Calculated maximum gap near the Fermi level and maximum atomic spin moment of point defects in crystals that contain magnesium

The table lists the maximum gap near the Fermi level and maximum atomic spin moment of 6 point defects in crystals that contain magnesium, as calculated with PBEsol+D3 in SIESTA 5.4.2. Prior to these calculations, all structures were relaxed using PBEsol.

```
crystal    crystal structure                                                               defect  max. gap near the Fermi level (eV)  max. spin moment of an atom (μB)
Mg2GeSnO6                 R3                                           In-doped, cell of 40 atoms                                 2.8                             0.099
Mg3CdS4                  R3m  In-doped, −1.5% biaxial strain in the (111) plane, cell of 32 atoms                                 2.2                             0.297
MgZn3O4                I-42m                           Zn vacancy (site 2 of 2), cell of 31 atoms                                 1.4                             0.409
Mg6ZnO7                 C2/m                           Mg vacancy (site 3 of 3), cell of 41 atoms                                 3.7                             0.268
MgZn4O5                   Cm                                            N-doped, cell of 30 atoms                                 0.9                             0.403
CaMgAsI                 Pmm2                                           Ge-doped, cell of 32 atoms                                 0.5                             0.513
```

Of all entries, the maximum gap near the Fermi level is largest for the Mg vacancy in Mg6ZnO7 (3.7 eV) and smallest for Ge-doped CaMgAsI (0.5 eV). Where the maximum atomic spin moment is larger, the maximum gap near the Fermi level is, as a rule, smaller. An exception is formed by the Zn vacancy in MgZn3O4 and N-doped MgZn4O5: the maximum atomic spin moment of the Zn vacancy in MgZn3O4 (0.409 μB) is larger than that of N-doped MgZn4O5 (0.403 μB), yet its maximum gap near the Fermi level (1.4 eV) is larger than that of N-doped MgZn4O5 (0.9 eV).